### Crystals of space group I4_1md: bulk modulus, elastic constant C33 and Poisson's ratio

Here we compare 12 crystals of space group I4_1md. For each one the table gives the bulk modulus, elastic constant C33 and Poisson's ratio. The values come from PBEsol calculations in the unnamed plane-wave code.

| crystal | bulk modulus (GPa) | C33 (GPa) | Poisson's ratio |
|---|---|---|---|
| NbN | 338.46 | 652.7 | 0.205 |
| WMoC | 316.96 | 516.5 | 0.249 |
| HfNbCN | 288.25 | 594.7 | 0.231 |
| ZrNbCN | 282.16 | 588.1 | 0.235 |
| AlIrO4 | 251.64 | 482.1 | 0.292 |
| GaIrO4 | 240.36 | 457.0 | 0.319 |
| MoSnO4 | 216.94 | 430.7 | 0.317 |
| TiMoC | 209.90 | 290.2 | 0.325 |
| NbP | 202.11 | 277.7 | 0.269 |
| LaIrGe | 117.29 | 198.2 | 0.409 |
| LaAlGe | 78.82 | 170.7 | 0.227 |
| Al2TeS2 | 27.89 | 51.7 | 0.210 |

The elastic constant C33 of NbN is 652.7 GPa. This is the highest value here. The lowest value belongs to Al2TeS2, at 51.7 GPa. The table shows a trend. The bulk modulus is usually higher in crystals whose elastic constant C33 is higher. An exception is HfNbCN against WMoC. Its elastic constant C33 is higher (594.7 GPa against 516.5 GPa), yet its bulk modulus is lower (288.25 GPa against 316.96 GPa). The mean elastic constant C33 is 611.8 GPa for the 3 crystals that contain nitrogen and 319.4 GPa for all others.